The table lists volume per atom, lattice parameter c and band gap for 7 crystals of space group Cm, all calculated with vdW-DF3-opt2 in Quantum ESPRESSO 7.5.

| crystal | volume per atom (Å³) | c (Å) | band gap (eV) |
|---|---|---|---|
| BaSr3CaO5 | 17.288 | 8.16 | 2.60 |
| Ba2Sr2CaO5 | 18.132 | 8.29 | 2.44 |
| AlGaW2S8 | 18.451 | 6.08 | 0.00 |
| Ba3SrCaO5 | 18.958 | 8.39 | 2.30 |
| Cu2GeSe3 | 21.927 | 6.80 | 0.00 |
| Li2GeSe3 | 23.612 | 6.78 | 0.00 |
| Au2GeSe3 | 24.659 | 6.85 | 0.00 |

At the top of the range in volume per atom stood Au2GeSe3 with 24.659 Å³, and at the bottom BaSr3CaO5 with 17.288 Å³. In most pairs of crystals, the one with the larger band gap had the smaller volume per atom.

Ba3SrCaO5 and AlGaW2S8 did not fit the tendency. Ba3SrCaO5 had the larger band gap, 2.30 eV against 0.00 eV, and still the larger volume per atom, 18.958 Å³ against 18.451 Å³. The 3 crystals that contain germanium had a mean volume per atom of 23.399 Å³, the others one of 18.207 Å³.